For 10 crystals of space group Pmm2, longitudinal speed of sound, lattice parameter c and formation energy were calculated with PBE, using CP2K. The results are tabulated below.

\begin{tabular}{lrrr}
\hline
crystal & longitudinal speed of sound (km/s) & c (Å) & formation energy (eV/atom) \\
\hline
TiAl3 & 7.418 & 4.9378 & -0.251 \\
TaNbP2 & 6.397 & 5.7693 & -1.019 \\
TiVGe2 & 5.590 & 5.0885 & -0.267 \\
PtIrWMo & 5.490 & 4.9001 & -0.324 \\
Al4SbAs3 & 5.446 & 5.8483 & -0.402 \\
PdIrSi2 & 5.311 & 5.0952 & -0.491 \\
AlGaSbP & 5.175 & 5.8856 & -0.292 \\
Al3Ir & 5.098 & 4.6049 & -0.430 \\
AlGaSbAs & 4.675 & 6.0011 & -0.277 \\
Ta2SiGe & 4.582 & 5.0423 & -0.198 \\
\hline
\end{tabular}

In this set, lattice parameter c does not follow longitudinal speed of sound in any clear way. Compare AlGaSbP and Al3Ir: longitudinal speed of sound nearly equal at 5.175 km/s and 5.098 km/s, lattice parameter c well apart at 5.8856 Å and 4.6049 Å. The highest longitudinal speed of sound in the table belongs to TiAl3 (7.418 km/s), the lowest to Ta2SiGe (4.582 km/s).